Calculated values of elastic constant C12, elastic constant C33, minimum direct gap and maximum zone-centre phonon frequency without LO shift are reported here for 15 crystals of four elements. They were obtained with the unnamed plane-wave code at the PBE level.

| crystal | structure | C12 (GPa) | C33 (GPa) | minimum direct gap (eV) | max. phonon at Γ, no LO shift (cm⁻¹) |
|---|---|---|---|---|---|
| SrSn2PbO6 | P4/mmm | 82.55 | 267.90 | 1.9 | 703 |
| LaGaIn2O6 | R3 | 127.41 | 178.63 | 2.1 | 590 |
| LaHf2CuO6 | P4/mmm | 65.52 | 315.70 | 1.2 | 753 |
| Al2InSbP2 | P3m1 | 37.61 | 123.58 | 0.4 | 411 |
| K2CdSiSe4 | I-4 | 17.06 | 19.14 | 2.0 | 393 |
| CsAu3AsCl | P3m1 | 9.95 | 8.99 | 0.8 | 249 |
| Be3CdTe2S2 | R3m | 39.64 | 132.38 | 1.4 | 585 |
| LiLaTi2O6 | P4/mmm | 88.59 | 303.38 | 2.2 | 771 |
| ZnHgSiSe4 | I-4 | 17.78 | 46.21 | 1.3 | 401 |
| YSc2AlN4 | R3m | 120.58 | 414.47 | 1.4 | 652 |
| Y2ScGaN4 | R-3m | 124.19 | 343.88 | 1.5 | 589 |
| SnPbTeS | R3m | 28.36 | 38.34 | 0.3 | 160 |
| ZnBeTeSe | P3m1 | 35.94 | 126.74 | 1.3 | 490 |
| ZnHgSiS4 | I-4 | 23.14 | 56.40 | 2.0 | 502 |
| Li4CuAgSb2 | R3m | 29.59 | 120.43 | 0.4 | 365 |

LiLaTi2O6 shows the highest maximum zone-centre phonon frequency without LO shift of all entries, 771 cm⁻¹. At the other end of the range lies SnPbTeS, with 160 cm⁻¹. The maximum zone-centre phonon frequency without LO shift and the elastic constant C33 are positively correlated in this set, in that a higher maximum zone-centre phonon frequency without LO shift usually goes together with a higher elastic constant C33. A comparison of SrSn2PbO6 and Y2ScGaN4 runs against this tendency. SrSn2PbO6 has the higher maximum zone-centre phonon frequency without LO shift of the two (703 cm⁻¹ against 589 cm⁻¹), while its elastic constant C33 (267.90 GPa) is lower than that of Y2ScGaN4 (343.88 GPa). The same departure from the trend is seen for LiLaTi2O6 and YSc2AlN4: the maximum zone-centre phonon frequency without LO shift is higher for LiLaTi2O6 (771 cm⁻¹) than for YSc2AlN4 (652 cm⁻¹), but the elastic constant C33 of LiLaTi2O6 (303.38 GPa) is lower than that of YSc2AlN4 (414.47 GPa). A similar maximum zone-centre phonon frequency without LO shift does not imply a similar elastic constant C33: Be3CdTe2S2 and Y2ScGaN4 have a maximum zone-centre phonon frequency without LO shift of 585 cm⁻¹ and 589 cm⁻¹ respectively, whereas their elastic constants C33 are 132.38 GPa and 343.88 GPa. The mean maximum zone-centre phonon frequency without LO shift is 704 cm⁻¹ for the 4 crystals that contain oxygen and 436 cm⁻¹ for those that do not.